The following table contains calculated bulk modulus, shear modulus and density for 16 crystals that contain chlorine. The calculations were done with PET-OMat-S+D3(BJ) in UPET.

```
crystal            bulk modulus (GPa)  shear modulus (GPa)  density (g/cm³)
C8NCl4 (P-1)                       12                    7            2.015
MgCl2 (P-4m2)                      17                    9            2.028
MgCl2 (R-3m)                       26                   16            2.390
AlGaCl6 (C2)                       20                   11            2.814
BaCl2 (CdI2 type)                  16                   16            3.126
TaGaCl8 (P2)                        7                    4            3.149
HfTiCl8 (P2)                       12                    6            3.236
NbBiCl8 (C2/m)                     12                    6            3.421
YTaBr2Cl6 (P1)                     11                    5            3.632
LaYCl6 (P-6)                       38                   20            3.712
AlInAg2Cl8 (P-1)                   20                    8            3.718
NbI2Cl2 (Immm)                     17                   11            4.639
TaNbBr5Cl3 (P1)                    15                    8            4.698
MgHgBr2Cl2 (Cm)                    20                    8            4.784
Ta2Br5Cl3 (Cm)                     17                    9            5.264
ZrHfN2Cl2 (C2/m)                   55                   26            6.011
```

In general, the shear modulus is higher where the bulk modulus is higher, though not in every case. For AlInAg2Cl8 and BaCl2, the trend is reversed: AlInAg2Cl8 has the higher bulk modulus of the two (20 GPa and 16 GPa), but the shear modulus of AlInAg2Cl8 (8 GPa) is lower than that of BaCl2 (16 GPa). The comparison of MgHgBr2Cl2 with NbI2Cl2 gives another exception. The bulk modulus of MgHgBr2Cl2, 20 GPa, is higher than the 17 GPa of NbI2Cl2, whereas the shear modulus of MgHgBr2Cl2, 8 GPa, is lower than the 11 GPa of NbI2Cl2. The mean shear modulus is 6 GPa among the 4 crystals that contain tantalum and 12 GPa among the others.